The following table gathers 16 crystals that contain lead, together with their density, volume per atom and formation energy as calculated at the MACE-MPA-0 level in MACE. Only the mean atomic mass stands apart here, as it is obtained from the formula and not from the calculations.

| crystal | structure | mean atomic mass (u) | density (g/cm³) | volume per atom (Å³) | formation energy (eV/atom) |
|---|---|---|---|---|---|
| HgSnPb4Te6 | P-3m1 | 159.47 | 7.8 | 33.9 | −0.34 |
| LuGaPb | Imma | 150.63 | 9.9 | 25.3 | −0.17 |
| SnPb4Te4S | C2/m | 149.00 | 7.5 | 33.2 | −0.42 |
| Rh3Pb2Te2 | R-3m | 139.76 | 10.3 | 22.5 | −0.23 |
| HfSnPbC | P3m1 | 129.10 | 9.8 | 22.0 | 0.66 |
| GePb2Se3 | P3m1 | 120.66 | 7.3 | 27.5 | −0.43 |
| Mn5PbTe5Se | P3m1 | 99.91 | 4.9 | 33.7 | −0.19 |
| Zn5PbSe6 | P3m1 | 83.99 | 5.4 | 26.0 | −0.65 |
| SnPbBi2O6 | Pmm2 | 83.99 | 7.9 | 17.6 | −1.32 |
| HfSnPb2O6 | P4mm | 80.76 | 9.3 | 14.4 | −2.13 |
| InPbO3 | cubic perovskite | 74.00 | 8.3 | 14.9 | −1.08 |
| ZrRuPb2O6 | P4mm | 70.27 | 8.3 | 14.1 | −1.82 |
| Si8GeSnPb2 | Cm | 69.20 | 4.7 | 24.7 | 0.22 |
| Si4Pb | I-4m2 | 63.91 | 4.4 | 24.0 | 0.24 |
| PbTiO3 | R32 | 60.61 | 7.3 | 13.8 | −2.30 |
| CaRu2PbO6 | I-42m | 54.54 | 7.3 | 12.3 | −1.48 |

Of all the crystals here, HgSnPb4Te6 has the largest volume per atom (33.9 Å³), while CaRu2PbO6 has the smallest (12.3 Å³). Crystals with a higher mean atomic mass tend to have a larger volume per atom as well. You can see an exception in LuGaPb and Mn5PbTe5Se: LuGaPb has the higher mean atomic mass of the two, 150.63 u compared with 99.91 u, and still its volume per atom (25.3 Å³) is smaller than that of Mn5PbTe5Se (33.7 Å³). Another counterexample is found in Rh3Pb2Te2 and Zn5PbSe6, since Rh3Pb2Te2 has the higher mean atomic mass of the two (139.76 u, compared with 83.99 u for Zn5PbSe6) and yet its volume per atom, 22.5 Å³, is smaller than the 26.0 Å³ of Zn5PbSe6. Grouping the crystals gives the following means for the volume per atom: 14.5 Å³ for the 6 that contain oxygen, and 27.3 Å³ for the remainder. ZrRuPb2O6 and Si8GeSnPb2 have nearly equal mean atomic masses, 70.27 u and 69.20 u, yet quite different volumes per atom, 14.1 Å³ and 24.7 Å³.